# Results of a calculation of maximum atomic spin moment and band gap for crystals of space group R3

In a series of VASP calculations with mBJ, the maximum atomic spin moment and band gap were determined for 11 crystals of space group R3, and the table summarizes the outcome. The geometries entering the calculations had been obtained earlier by relaxation with PBE.

```
crystal,max. spin moment of an atom (μB),band gap (eV)
VAl3O6,1.76,3.210
LaFe2BiO6,4.00,2.277
AlFe2BiO6,4.04,1.822
HfFe2PbO6,4.04,1.897
Fe2SnPbO6,4.05,1.661
GaFe3O6,4.09,2.192
Cr3FeO6,4.11,2.026
Ti2MnNiO6,4.50,1.754
ZrTiMn2O6,4.58,2.383
TiMn2SnO6,4.59,1.952
HfTiMn2O6,4.59,2.367
```

The calculated band gap reaches its largest value for VAl3O6, namely 3.210 eV, and its smallest for Fe2SnPbO6, namely 1.661 eV. Across this table, the band gap and the maximum atomic spin moment show no clear relation to each other.